Crystals that contain gallium: calculated basal-plane lattice thermal conductivity at 300 K and Poisson's ratio

The table below lists the basal-plane lattice thermal conductivity at 300 K and Poisson's ratio of 11 crystals that contain gallium. All values were calculated with PBEsol in VASP 6.6.1.

```
crystal,basal-plane lattice thermal conductivity at 300 K (W/(m K)),Poisson's ratio
Al2GaInN4 (P-42m),91.10,0.279
AlGaSbAs (R3m),22.67,0.264
Al3Ga2InSb6 (P3m1),14.23,0.276
AlGaInSb3 (P3m1),13.89,0.282
Ga3SbP2 (P3m1),22.90,0.253
AlGa2Sb2P (P3m1),19.93,0.259
GaB2As3 (P3m1),67.81,0.214
GaAlSb2 (R3m),32.27,0.262
GaAl3As4 (I-42m),39.34,0.263
Ga2InP3 (P3m1),40.35,0.261
Al2Ga3InN6 (P-4m2),85.03,0.276
```

Knowing the basal-plane lattice thermal conductivity at 300 K of a crystal in this table does not allow a reliable guess at its Poisson's ratio.